**Calculated values of band gap, mean nearest-neighbour distance and electron affinity for films with (11-20) faces**

Using PBE in Quantum ESPRESSO, we calculated the band gap, mean nearest-neighbour distance and electron affinity of 15 films with (11-20) faces, which the table below summarizes.

```
crystal           crystal structure    film  band gap (eV)  mean nearest-neighbour distance (Å)  electron affinity (eV)
AgInTe2(11-20)                  R3m   9.3 Å           0.57                                2.772                   4.446
In5As2P3(11-20)                 R3m   6.4 Å           0.66                                2.592                   4.426
Ga2PN(11-20)                   P3m1   7.1 Å           1.05                                2.020                   4.309
GaAgSbCl(11-20)                 R3m   6.5 Å           1.17                                2.518                   4.133
CdHgSeS(11-20)                  R3m   4.3 Å           1.54                                2.528                   4.131
Cd2SeS(11-20)                  P3m1   6.4 Å           1.81                                2.546                   4.125
In4AsP2N(11-20)                 R3m   4.1 Å           1.50                                2.371                   3.846
Ga2AsP(11-20)                  P3m1   7.9 Å           1.56                                2.378                   3.789
ZnCd2Te3(11-20)                P3m1   6.9 Å           1.52                                2.733                   3.764
BaMnO3(11-20)              P6_3/mmc   5.8 Å           0.43                                2.045                   3.709
GaIn2SbP2(11-20)               P3m1   4.3 Å           1.57                                2.484                   3.675
MgCdTe2(11-20)                 P3m1   9.3 Å           1.98                                2.783                   3.661
Zn4TeSe2S(11-20)               P3m1   6.1 Å           2.10                                2.407                   3.607
LaAgO2(11-20)                  R-3m   5.8 Å           2.12                                2.112                   1.797
KYF4(11-20)                    R-3m  10.1 Å           6.33                                2.280                   1.265
```

Of the crystals in the table, AgInTe2(11-20) has the largest electron affinity (4.446 eV) and KYF4(11-20) the smallest electron affinity (1.265 eV). The band gap mostly decreases as the electron affinity increases. Compared with BaMnO3(11-20), CdHgSeS(11-20) has a larger electron affinity (4.131 eV against 3.709 eV) but a larger band gap (1.54 eV against 0.43 eV), contrary to the trend.